**Films that contain nitrogen: mean nearest-neighbour distance and surface energy**

PET-MAD-S 1.6 calculations in UPET 0.3.1 supplied the mean nearest-neighbour distance and surface energy of the 10 films that contain nitrogen in the following table.

| crystal | crystal structure | film | mean nearest-neighbour distance (Å) | surface energy (J/m²) |
|---|---|---|---|---|
| YIn2N3(10-10) | P-3m1 | 8.9 Å | 2.207 | 2.56 |
| NbN(11-20) | WC type | 7.3 Å | 2.150 | 3.31 |
| Zr3CN2(10-10) | P-3m1 | 5.6 Å | 2.094 | 2.85 |
| ZrTi2N3(110) | I4/mmm | 6.5 Å | 2.079 | 1.32 |
| Ti2VC2N(110) | I4mm | 4.2 Å | 2.028 | 1.70 |
| Sc3Al2N5(100) | C2/m | 13.9 Å | 2.023 | 2.13 |
| WMoN2(11-20) | P3m1 | 7.3 Å | 1.972 | 1.45 |
| ZrV2N3(10-10) | P-3m1 | 7.8 Å | 1.959 | 2.18 |
| InBSbN(11-20) | R3m | 3.6 Å | 1.780 | 0.45 |
| Al2B2PN3(010) | Cm | 5.4 Å | 1.552 | 1.19 |

On the whole, the surface energy is higher where the mean nearest-neighbour distance is larger. An exception is ZrTi2N3(110): its mean nearest-neighbour distance is larger than that of ZrV2N3(10-10) (2.079 Å against 1.959 Å), yet its surface energy is lower (1.32 J/m² against 2.18 J/m²). With nearly equal mean nearest-neighbour distance, 2.094 Å for Zr3CN2(10-10) and 2.079 Å for ZrTi2N3(110), the two crystals differ clearly in surface energy: 2.85 J/m² against 1.32 J/m².